# Density and volume per atom in crystals that contain tantalum

I ran PET-MAD-S 1.6 calculations in UPET 0.3.1 on 12 crystals that contain tantalum to get their density and volume per atom. The table gives the results. Unlike the other columns, the mean atomic mass needs no calculation, since the formula fixes it. Whether all of these crystals can be made is not something these calculations show. Some of them have only been proposed on paper.

| crystal | density (g/cm³) | volume per atom (Å³) | mean atomic mass (u) |
|---|---|---|---|
| TiTaSi4 (P2/c) | 6.7 | 14.1 | 56.86 |
| HfTa (Cm) | 14.9 | 20.1 | 179.72 |
| Zr2TaC3 (I4/mmm) | 8.9 | 12.4 | 66.57 |
| ZrHfTaO6 (P3m1) | 9.5 | 10.6 | 60.74 |
| TaMoN2 (P3m1) | 10.2 | 12.4 | 76.23 |
| TaSi (I-4m2) | 10.5 | 16.6 | 104.52 |
| TaMoSi2Ge2 (Amm2) | 9.0 | 14.6 | 79.72 |
| Ta2CN (P3m1) | 11.9 | 13.5 | 96.98 |
| Ta2RuOs (Imm2) | 17.0 | 15.9 | 163.30 |
| TaBiO4 (Cmmm) | 8.9 | 14.1 | 75.65 |
| HfTaW2N4 (Pmm2) | 15.3 | 10.6 | 97.89 |
| TaNb2 (Fmmm) | 11.1 | 18.2 | 122.25 |

Crystals with a higher mean atomic mass mostly have a larger volume per atom as well, though not without exceptions. HfTaW2N4 does not fit this: its mean atomic mass is higher than that of TiTaSi4 (97.89 u against 56.86 u), yet its volume per atom is smaller (10.6 Å³ against 14.1 Å³). For the 3 entries that contain nitrogen, the mean volume per atom comes to 12.2 Å³, compared with 15.2 Å³ for all others.